Overview of maximum gap near the Fermi level and maximum atomic spin moment in point defects in crystals that contain cadmium

Below are the maximum gap near the Fermi level and maximum atomic spin moment of 10 point defects in crystals that contain cadmium. All values come from r2SCAN+rVV10 calculations run in the unnamed code. Geometries come from a prior relaxation with r2SCAN.

```
crystal      crystal structure                                               defect  max. gap near the Fermi level (eV)  max. spin moment of an atom (μB)
Zn2CdHgS4                 P3m1                           Mn-doped, cell of 32 atoms                                 1.1                               4.2
CrAl3Cd2S8                R-3m  S vacancy (next to 3 Al and 1 Cd), cell of 27 atoms                                 0.8                               2.8
ZnAl3GaCdO8                R3m                         Al vacancy, cell of 27 atoms                                 2.6                               0.5
Mg2CdSe3                    Cc                            P-doped, cell of 36 atoms                                 1.6                               0.5
Mg2ZnCd2S5                Imm2                           As-doped, cell of 30 atoms                                 1.3                               0.4
ZnCdTe2                     Cm                           Sb-doped, cell of 32 atoms                                 0.6                               0.3
Mg2Cd3Se5                I-4m2                           Bi-doped, cell of 50 atoms                                 0.9                               0.3
MgCdSiSnO6                  R3                  Cd-on-Sn antisite, cell of 70 atoms                                 2.5                               0.2
CdS                   wurtzite                           Au-doped, cell of 36 atoms                                 1.1                               0.2
BeCd3S4                  P-43m                           Sb-doped, cell of 32 atoms                                 1.1                               0.2
```

Across the table, the Al vacancy in ZnAl3GaCdO8 is at the top end of the maximum gap near the Fermi level range with 2.6 eV, and Sb-doped ZnCdTe2 is at the bottom end with 0.6 eV. No consistent trend links the maximum atomic spin moment to the maximum gap near the Fermi level across these crystals.